## Table of band gap, mean nearest-neighbour distance, surface energy and ionisation energy for films that contain aluminium

For 14 films that contain aluminium, we calculated the band gap, mean nearest-neighbour distance, surface energy and ionisation energy with PBEsol, running GPAW 26.7.0. Here is what came out.

| crystal | crystal structure | film | band gap (eV) | mean nearest-neighbour distance (Å) | surface energy (J/m²) | ionisation energy (eV) |
|---|---|---|---|---|---|---|
| AlN(10-10) | wurtzite | 13.5 Å | 2.724 | 1.856 | 2.3 | 5.73 |
| Al2O3(010) | Pbcn | 4.8 Å | 2.420 | 1.823 | 2.1 | 6.27 |
| Al2CO(11-20) | P-6m2 | 3.5 Å | 2.170 | 1.908 | 1.3 | 5.54 |
| Al5As2P3(100) | Imm2 | 3.9 Å | 2.082 | 2.324 | 0.8 | 5.90 |
| AlInAs2(11-20) | P3m1 | 4.1 Å | 1.856 | 2.458 | 0.5 | 5.56 |
| Al6SeC3S2(10-10) | P31m | 15.5 Å | 1.460 | 2.026 | 1.1 | 4.74 |
| AlGaInAs3(010) | Imm2 | 4.1 Å | 1.352 | 2.445 | 0.6 | 5.24 |
| AlGa2As3(010) | Cmc2_1 | 6.9 Å | 1.234 | 2.418 | 0.6 | 5.15 |
| AlAs(110) | zinc blende | 18.1 Å | 0.846 | 2.450 | 0.8 | 5.35 |
| AlInSbP(11-20) | R3m | 10.7 Å | 0.705 | 2.469 | 0.6 | 5.02 |
| GaAlSb2(11-20) | R3m | 8.7 Å | 0.609 | 2.644 | 0.6 | 4.74 |
| GaAlAs2(110) | Pmn2_1 | 7.2 Å | 0.584 | 2.504 | 1.1 | 4.43 |
| AlGa2Sb3(010) | Imm2 | 13.0 Å | 0.521 | 2.640 | 0.5 | 4.66 |
| AlIn2AsP2(11-20) | P3m1 | 6.1 Å | 0.510 | 2.461 | 0.7 | 5.31 |

Of the crystals in the table, Al2O3(010) has the highest ionisation energy, at 6.27 eV, and GaAlAs2(110) the lowest, at 4.43 eV. Where the ionisation energy is higher, the band gap is usually larger too.

The trend does not hold for AlIn2AsP2(11-20) compared with Al6SeC3S2(10-10). With 5.31 eV against 4.74 eV, AlIn2AsP2(11-20) has the higher ionisation energy, but its band gap of 0.510 eV is smaller than that of Al6SeC3S2(10-10), which is 1.460 eV. Splitting the table, we find a mean ionisation energy of 4.84 eV for the 5 crystals that contain gallium and 5.49 eV for the others.